## Table of distance to the site's neighbours, change in volume per atom and substitution energy for arsenic-doped crystals that contain ruthenium

The table lists the distance to the site's neighbours, change in volume per atom and substitution energy of 8 arsenic-doped crystals that contain ruthenium, calculated with r2SCAN in VASP.

| crystal | crystal structure | defect | mean distance to neighbours (Å) | change in volume (%) | substitution energy (eV) |
|---|---|---|---|---|---|
| AlRu | CsCl type | As-doped, cell of 32 atoms | 2.5343 | 0.03 | 0.6 |
| RuSi | P2_13 | As-doped, cell of 32 atoms | 2.7566 | 0.87 | 1.4 |
| TiRuTe | half-Heusler | As-doped, cell of 24 atoms | 2.5938 | −1.28 | 0.4 |
| LaRuSi | P4/nmm | As-doped, cell of 24 atoms | 2.5092 | −0.02 | −0.3 |
| Ru4Si3Ge | R3 | As-doped, cell of 32 atoms | 2.7607 | 0.35 | 0.5 |
| ZrRuP | P-62m | As-doped, cell of 27 atoms | 2.6970 | 0.86 | 0.7 |
| RuS2 | Pa-3 | As-doped, cell of 24 atoms | 2.3762 | 1.36 | 1.3 |
| ThRu2Ge2 | I4/mmm | As-doped, cell of 25 atoms | 2.4702 | 0.02 | −0.3 |

The change in volume per atom of As-doped RuSi, 0.87 %, is close to that of As-doped ZrRuP, 0.86 %. Their substitution energy, however, is quite different, at 1.4 eV and 0.7 eV. Crystals with a larger change in volume per atom generally have a higher substitution energy as well, though not without exception. As-doped ThRu2Ge2 and As-doped TiRuTe run against this trend. The change in volume per atom of As-doped ThRu2Ge2 is larger (0.02 % versus −1.28 %), while its substitution energy is lower (−0.3 eV versus 0.4 eV). Only neutral defects are considered, and the pure elements serve as the source and sink of atoms for their energies.